**Calculated density of states near the Fermi level and distance to the site's neighbours for point defects in crystals that contain zirconium**

The table below lists density of states near the Fermi level and distance to the site's neighbours for 13 point defects in crystals that contain zirconium, calculated with PBEsol in VASP.

| crystal | crystal structure | defect | DOS within 0.4 eV of the Fermi level (states/eV per atom) | mean distance to neighbours (Å) |
|---|---|---|---|---|
| ZrHfC2 | P4/mmm | Ti-doped, cell of 32 atoms | 0.15 | 2.26 |
| ZrTiCN | R3m | 12.5% B | 0.28 | 2.21 |
| Zr2TaNbN4 | Pmm2 | 25% Sc | 0.34 | 2.26 |
| ZrHfNbTe6 | – | Br-doped, sheet, cell of 27 atoms | 0.51 | 2.77 |
| ZrTi2 | P6/mmm | 16.7% Y | 1.12 | 3.11 |
| ZrCu5 | F-43m | Ti-doped, cell of 24 atoms | 0.50 | 2.81 |
| ZrCo2 | cubic Laves | 12.5% Hf | 1.24 | 2.84 |
| ZrTa5C6 | P-3m1 | Se-doped, cell of 48 atoms | 0.28 | 2.50 |
| Zr2Hf3N5 | R-3m | 6.67% Cl | 0.33 | 2.53 |
| ZrTaC2 | R-3m | B-doped, cell of 28 atoms | 0.28 | 2.30 |
| ZrAl3 | I4/mmm | 25% Y | 0.29 | 2.94 |
| ZrHf5N6 | C2/m | 8.33% Se | 0.30 | 2.51 |
| ZrN | NiAs type | 5.56% Hf | 0.26 | 2.25 |

- Values of distance to the site's neighbours range from 2.21 Å for ZrTiCN with 12.5% B to 3.11 Å for ZrTi2 with 16.7% Y.
- The table shows a tendency for density of states near the Fermi level to be higher where distance to the site's neighbours is larger.
- The tendency does not hold for ZrAl3 with 25% Y and Zr2TaNbN4 with 25% Sc. With distance to the site's neighbours values of 2.94 Å and 2.26 Å, the density of states near the Fermi level of ZrAl3 with 25% Y is lower: 0.29 states/eV per atom against 0.34 states/eV per atom.
- Ti-doped ZrHfC2 and ZrTiCN with 12.5% B also break the tendency. Ti-doped ZrHfC2 has the larger distance to the site's neighbours of the two, 2.26 Å against 2.21 Å, but its density of states near the Fermi level of 0.15 states/eV per atom is lower than the 0.28 states/eV per atom of ZrTiCN with 12.5% B.
- The distance to the site's neighbours of Ti-doped ZrCu5 is 2.81 Å, close to 2.84 Å for ZrCo2 with 12.5% Hf. Their density of states near the Fermi level values, 0.50 states/eV per atom and 1.24 states/eV per atom, are clearly apart.